Crystals of three elements: calculated shear modulus, mean nearest-neighbour distance and density

This table lists 7 crystals of three elements together with their shear modulus, mean nearest-neighbour distance and density, each computed with PBE+D4 as implemented in VASP.

| crystal | structure | shear modulus (GPa) | mean nearest-neighbour distance (Å) | density (g/cm³) |
|---|---|---|---|---|
| RbLi2Sb | Heusler | 6 | 3.18 | 3.69 |
| Ba4TeSe3 | Pm-3m | 21 | 3.35 | 5.04 |
| InAlSb2 | P-4m2 | 24 | 2.71 | 5.03 |
| GaAlSb2 | P-4m2 | 30 | 2.66 | 4.90 |
| Al5AuS8 | F-43m | 36 | 2.34 | 3.85 |
| GaInP2 | P-4m2 | 40 | 2.42 | 4.51 |
| Li2MgO2 | P-3m1 | 85 | 1.96 | 2.73 |

The highest shear modulus in the table belongs to Li2MgO2 (85 GPa), and the lowest to RbLi2Sb (6 GPa). On the whole, the data show an inverse tendency, with a lower shear modulus mostly found alongside a larger mean nearest-neighbour distance. One exception is Ba4TeSe3 relative to RbLi2Sb. The mean nearest-neighbour distance is 3.35 Å for Ba4TeSe3 and 3.18 Å for RbLi2Sb, but the shear modulus of Ba4TeSe3, 21 GPa, is higher than the 6 GPa of RbLi2Sb. A mean shear modulus of 20 GPa is obtained for the 3 crystals that contain antimony, as opposed to 46 GPa for the rest of the set.